**A comparison of density and volume per atom across crystals of space group I4mm**

For 12 crystals of space group I4mm, the density and volume per atom were calculated with SevenNet-0+D3(BJ) using SevenNet, and the results are gathered in the following table. Whereas the other quantities were calculated, the mean atomic mass is obtained directly from the formula of each crystal. Whether all of these crystals can be prepared is not something these calculations reveal, and several of them exist so far only on paper.

| crystal | density (g/cm³) | volume per atom (Å³) | mean atomic mass (u) |
|---|---|---|---|
| Cs2AlInBrCl5 | 3.5 | 31.534 | 66.48 |
| Ca4BiSbO | 4.8 | 25.270 | 72.44 |
| Ca4SbAsO | 3.8 | 23.538 | 53.28 |
| Ca4SbPO | 3.4 | 23.239 | 47.01 |
| HfWO5 | 5.4 | 19.560 | 63.19 |
| TiWO5 | 4.2 | 17.727 | 44.53 |
| MgSnO2 | 4.3 | 17.082 | 43.75 |
| LaScPbO4 | 7.3 | 14.827 | 65.01 |
| SrLaScO4 | 5.5 | 14.582 | 47.93 |
| ZrGePb2O6 | 8.7 | 12.901 | 67.42 |
| YAlInN3 | 6.2 | 12.149 | 45.45 |
| YAlGaN3 | 5.6 | 11.239 | 37.94 |

Of all the crystals listed, Cs2AlInBrCl5 shows the largest volume per atom (31.534 Å³), while the smallest volume per atom belongs to YAlGaN3 (11.239 Å³). As a rough tendency, rather than a strict rule, the volume per atom is smaller for those crystals whose density is higher.

An exception can be seen in Ca4BiSbO compared with Ca4SbPO, since Ca4BiSbO has a higher density (4.8 g/cm³ as opposed to 3.4 g/cm³) but a larger volume per atom (25.270 Å³ as opposed to 23.239 Å³). In Ca4BiSbO, the atoms take up more room than in Ca4SbPO, yet Ca4BiSbO is the denser of the two. The explanation lies in the mean atomic mass, which amounts to 72.44 u in Ca4BiSbO as against 47.01 u in Ca4SbPO. The mean volume per atom is 24.016 Å³ among the 3 crystals that contain calcium and 16.845 Å³ among those that do not.